For 7 point defects in crystals that contain gold, distance to the site's neighbours and density of states near the Fermi level were calculated with PBEsol using Quantum ESPRESSO 7.5. The results are given below.

```
crystal	crystal structure	defect	mean distance to neighbours (Å)	DOS within 0.4 eV of the Fermi level (states/eV per atom)
Al2Au	antifluorite	Zn-doped, cell of 24 atoms	2.586	0.272
CuAu	P4/mmm	12.5% Ag	2.771	0.286
Li2CdAu	Heusler	12.5% Hg	2.764	0.289
YAgAu4	F-43m	Pd-doped, cell of 24 atoms	2.693	0.451
Hf2Au	I4/mmm	Zr-doped, −0.75% biaxial strain in the (001) plane, cell of 27 atoms	3.070	0.491
AgAuPd2	P2/m	Pt-doped, cell of 32 atoms	2.804	0.567
AuPd	P4/mmm	In-doped, cell of 32 atoms	2.833	0.589
```

The data show a tendency for a larger distance to the site's neighbours to go with a higher density of states near the Fermi level. The tendency does not hold for CuAu with 12.5% Ag compared with Pd-doped YAgAu4. Although the distance to the site's neighbours of CuAu with 12.5% Ag is larger (2.771 Å against 2.693 Å), its density of states near the Fermi level, 0.286 states/eV per atom, is lower than the 0.451 states/eV per atom of Pd-doped YAgAu4. The largest distance to the site's neighbours in the table belongs to Zr-doped Hf2Au (3.070 Å), the smallest to Zn-doped Al2Au (2.586 Å).